Notes on maximum shift of a host atom, outward shift of the neighbours and defect formation energy in point defects in crystals that contain tantalum

For each of 13 point defects in crystals that contain tantalum, the maximum shift of a host atom, outward shift of the neighbours and defect formation energy were calculated with SevenNet-0, using SevenNet, and are entered in the table.

<table>
<tr><th>crystal</th><th>crystal structure</th><th>defect</th><th>max. shift of a host atom (Å)</th><th>mean outward shift of neighbours (Å)</th><th>defect formation energy (eV)</th></tr>
<tr><td>LaYTa2O8</td><td>P2</td><td>Y-on-Ta antisite (site 2 of 2), cell of 24 atoms</td><td>0.3</td><td>0.203</td><td>3.9</td></tr>
<tr><td>Ta2NbN3</td><td>P3</td><td>Nb vacancy (6-fold site), cell of 35 atoms</td><td>0.1</td><td>0.035</td><td>2.5</td></tr>
<tr><td>TaSiC2</td><td>P6_3mc</td><td>C vacancy (next to 3 Si and 1 Ta), cell of 31 atoms</td><td>0.2</td><td>−0.067</td><td>1.6</td></tr>
<tr><td>TaNbRu6</td><td>P4/mmm</td><td>Ru vacancy (next to 4 Nb and 8 Ru), cell of 31 atoms</td><td>0.1</td><td>−0.057</td><td>2.0</td></tr>
<tr><td>Ta2Nb4C3</td><td>C2/m</td><td>Ta-on-Nb antisite (site 1 of 2), cell of 27 atoms</td><td>0.0</td><td>−0.009</td><td>−0.2</td></tr>
<tr><td>TaC</td><td>rock salt</td><td>Ta vacancy, cell of 31 atoms</td><td>0.0</td><td>0.031</td><td>1.8</td></tr>
<tr><td>Lu2TaNbSi4O16</td><td>P-4m2</td><td>Si vacancy (site 1 of 3), cell of 23 atoms</td><td>0.9</td><td>−0.237</td><td>10.0</td></tr>
<tr><td>TaNb2C3</td><td>P-3m1</td><td>Nb-on-Ta antisite, cell of 24 atoms</td><td>0.0</td><td>0.017</td><td>0.3</td></tr>
<tr><td>Ta3Nb</td><td>Fm-3m</td><td>Nb-on-Ta antisite (next to 4 Nb and 4 Ta), cell of 32 atoms</td><td>0.0</td><td>−0.002</td><td>0.0</td></tr>
<tr><td>HfTa3WC5</td><td>R3m</td><td>C vacancy (site 3 of 5), cell of 29 atoms</td><td>0.2</td><td>0.082</td><td>0.6</td></tr>
<tr><td>YTaO4</td><td>P2/c</td><td>Y-on-Ta antisite, cell of 24 atoms</td><td>0.3</td><td>0.204</td><td>4.1</td></tr>
<tr><td>TaNbP4</td><td>Cm</td><td>P-on-Ta antisite, cell of 36 atoms</td><td>0.3</td><td>0.066</td><td>2.7</td></tr>
<tr><td>ScTaO4</td><td>Cmmm</td><td>Sc vacancy, −3% biaxial strain in the (100) plane, cell of 23 atoms</td><td>1.1</td><td>0.066</td><td>12.2</td></tr>
</table>

The highest defect formation energy in the table is that of the Sc vacancy in ScTaO4 (12.2 eV), the lowest that of the Ta-on-Nb antisite in Ta2Nb4C3 (−0.2 eV). The maximum shift of a host atom broadly follows the defect formation energy: a higher defect formation energy usually comes with a larger maximum shift of a host atom. The Nb vacancy in Ta2NbN3 goes against this: its defect formation energy is higher than that of the C vacancy in TaSiC2 (2.5 eV against 1.6 eV), yet its maximum shift of a host atom of 0.1 Å is smaller than the 0.2 Å of the C vacancy in TaSiC2.

All defects here are neutral, and their energies are for exchange of atoms with the pure elements.